The table gives the density of states near the Fermi level, mean nearest-neighbour distance and formation energy of 14 crystals that contain niobium, all of which I computed at the r2SCAN level using the unnamed code.

| crystal | structure | DOS within 0.2 eV of the Fermi level (states/eV per atom) | mean nearest-neighbour distance (Å) | formation energy (eV/atom) |
|---|---|---|---|---|
| Nb2WCN2 | Amm2 | 0.1 | 2.20 | −0.88 |
| HfNbAlN3 | P3m1 | 0.2 | 2.12 | −1.39 |
| Hf2NbVN4 | Cm | 0.2 | 2.13 | −1.55 |
| NbSi3C4 | P3m1 | 0.3 | 1.92 | −0.14 |
| NbMo3CN3 | P3m1 | 0.3 | 2.18 | −0.63 |
| ZrNbN2 | P-6m2 | 0.4 | 2.23 | −1.57 |
| NbSiC2 | R3m | 0.4 | 1.96 | 0.02 |
| TaNb2CN2 | Amm2 | 0.4 | 2.23 | −1.01 |
| NbMoN2 | P-6m2 | 0.5 | 2.20 | −0.84 |
| NbNi2Si2 | I4/mmm | 0.5 | 2.34 | −0.60 |
| Ti3NbSi2Ge2 | Pmmm | 0.5 | 2.61 | −0.44 |
| NbPd2 | Immm | 0.6 | 2.80 | −0.44 |
| Nb2Mo | I4/mmm | 0.9 | 2.78 | −0.10 |
| Nb8Sn | I4/mmm | 1.1 | 2.84 | −0.05 |

A higher density of states near the Fermi level mostly goes along with a larger mean nearest-neighbour distance in this set. Compare NbSiC2 and Nb2WCN2. The density of states near the Fermi level of NbSiC2 is higher (0.4 states/eV per atom against 0.1 states/eV per atom), but its mean nearest-neighbour distance is smaller (1.96 Å against 2.20 Å), contrary to the tendency. Nb8Sn shows the largest mean nearest-neighbour distance in the table, 2.84 Å, while NbSi3C4 shows the smallest, 1.92 Å.